The table below lists net spin moment per atom, volume per atom and formation energy for 6 crystals of four elements. All values are calculated, using PBE+U in VASP.

```
crystal	net moment per atom (μB)	volume per atom (Å³)	formation energy (eV/atom)
Cs2MnCo2O4 (Cc)	0.0	17.7	-1.458
CrTeO4F (C2/c)	0.0	14.7	-1.829
Cs2Mn2Ge2O7 (P-31m)	0.0	14.9	-1.989
TaFeCuO4 (P4_322)	0.6	12.4	-2.088
LuCr3CuO8 (P3m1)	0.5	11.6	-2.245
Ba2NiReO6 (Fm-3m)	0.3	13.4	-2.476
```

There is a rough inverse trend. A larger net spin moment per atom mostly comes with a smaller volume per atom. The trend breaks for TaFeCuO4 and LuCr3CuO8. Their net spin moments per atom are 0.6 μB and 0.5 μB, their volumes per atom 12.4 Å³ and 11.6 Å³. So TaFeCuO4 has the larger net spin moment per atom but a larger volume per atom.